Below are 9 sheets that contain selenium with their layer spacing and energy above the bulk, as calculated in UPET with PET-MAD-S 1.6+D3(BJ).

```
crystal,form,layer spacing (Å),energy above the bulk (J/m²)
W2MoSeS5,2 layers,6.211,0.50
SnSe2,3 layers,6.179,0.31
Ga2In2TeSe3,2 layers,8.412,0.28
AgBiP2Se6,4 layers,6.686,0.32
GeSnSe3S,2 layers,6.069,0.35
HfPtSe4,2 layers,6.107,0.37
ZnBi2Se4,2 layers,12.763,0.38
Hf2Se3S3,3 layers,9.101,0.32
ZnPbSe2,4 layers,8.083,0.29
```

The layer spacing and the energy above the bulk show no obvious trend against each other in this set.